The table below lists the outward shift of the neighbours and maximum shift of a host atom of 12 point defects in crystals that contain germanium, all calculated with PBEsol in VASP 6.6.1.

```
crystal,crystal structure,defect,mean outward shift of neighbours (Å),max. shift of a host atom (Å)
Si4GeC3,P6_3mc,"Si vacancy (site 1 of 2), cell of 31 atoms",0.24,0.6
Si3GeSn2,P3m1,"Sn-on-Ge antisite, cell of 24 atoms",0.12,0.2
Zn4SiGeO8,I-4,"Ge-on-Zn antisite, cell of 28 atoms",0.12,0.5
ZnGeO3,R3c,"Zn-on-Ge antisite, cell of 40 atoms",0.12,0.2
Si3GeO8,C2/m,"Si vacancy (site 2 of 2), cell of 35 atoms",0.11,0.1
ScGeSbTe4,–,"Te-on-Sb antisite, sheet, cell of 28 atoms",0.08,1.4
MgGeO3,C2/m,"Ge-on-Mg antisite, cell of 30 atoms",0.05,0.2
GeSb2Se4,R-3m,"Ge vacancy, cell of 27 atoms",-0.06,0.6
Si3Ge2SnC2,P3m1,"Ge-on-Sn antisite, cell of 32 atoms",-0.14,0.1
Si4Ge2SnC3,R3m,"C vacancy (next to 4 Si), cell of 29 atoms",-0.22,1.4
Si11Ge,Pmm2,"Si vacancy (site 5 of 7), cell of 23 atoms",-0.23,0.4
GeSb2Te4,–,"Ge vacancy, sheet, cell of 27 atoms",-0.29,0.3
```

It is worth checking whether maximum shift of a host atom and outward shift of the neighbours are related. For these crystals, no clear link can be seen. Among these crystals, the Si vacancy in Si4GeC3 has the largest outward shift of the neighbours (0.24 Å). The smallest value, -0.29 Å, is found for the Ge vacancy in GeSb2Te4.